Calculations with PET-MAD-S 1.6+D3(BJ) in UPET 0.3.1 were carried out for 13 point defects in crystals that contain bismuth. The table lists the resulting defect formation energy, maximum shift of a host atom and outward shift of the neighbours.

```
crystal       crystal structure                                                                                          defect  defect formation energy (eV)  max. shift of a host atom (Å)  mean outward shift of neighbours (Å)
SrBiS2F                       –                                                S vacancy (5-fold site), sheet, cell of 19 atoms                           2.3                          0.656                                -0.656
Bi2Sb2Te5S                   Cm                                                      Sb vacancy (site 1 of 2), cell of 29 atoms                           2.0                          0.205                                 0.045
Bi2Sb2Te3Se3                R3m                                                      Te vacancy (site 3 of 3), cell of 29 atoms                           1.9                          0.366                                -0.209
BiSeI                      Pnma                                                                     I vacancy, cell of 23 atoms                           1.9                          0.143                                 0.129
BiSbTe3                      Cm                                                      Bi vacancy (site 1 of 3), cell of 29 atoms                           1.8                          0.663                                 0.026
Bi4Se3                     R-3m  Bi vacancy (next to 3 Bi and 3 Se), +0.8% biaxial strain in the (0001) plane, cell of 27 atoms                           1.5                          0.310                                -0.155
Bi2Se3                     Pnma                                               Bi-on-Se antisite (site 2 of 3), cell of 40 atoms                           1.1                          0.168                                 0.057
BiSb3Te4Se2                 R3m                                               Sb-on-Te antisite (site 2 of 4), cell of 30 atoms                           0.9                          0.114                                -0.108
BiSbSe3                     R3m    Sb-on-Se antisite (next to 3 Sb), −0.5% biaxial strain in the (0001) plane, cell of 35 atoms                           0.8                          0.091                                -0.069
BiSbTe2S                    R3m                                                             Sb-on-Bi antisite, cell of 35 atoms                           0.3                          0.069                                 0.000
BiSb3Te5Se                  R3m                                               Se-on-Te antisite (site 2 of 5), cell of 30 atoms                          -0.1                          0.068                                -0.066
BiSb3Te3Se3                  Pm                                     Se-on-Te antisite (next to 2 Bi and 1 Sb), cell of 40 atoms                          -0.2                          0.050                                -0.019
BiSbTe2Se                   R3m                                                             Bi-on-Sb antisite, cell of 35 atoms                          -0.4                          0.078                                 0.041
```

Sorting the entries by maximum shift of a host atom did not bring any order into the outward shift of the neighbours. The outward shift of the neighbours ranged from -0.656 Å for the S vacancy in SrBiS2F to 0.129 Å for the I vacancy in BiSeI. The S vacancy in SrBiS2F and the Bi vacancy in BiSbTe3 had nearly the same maximum shift of a host atom (0.656 Å and 0.663 Å) but clearly different outward shift of the neighbours: -0.656 Å against 0.026 Å.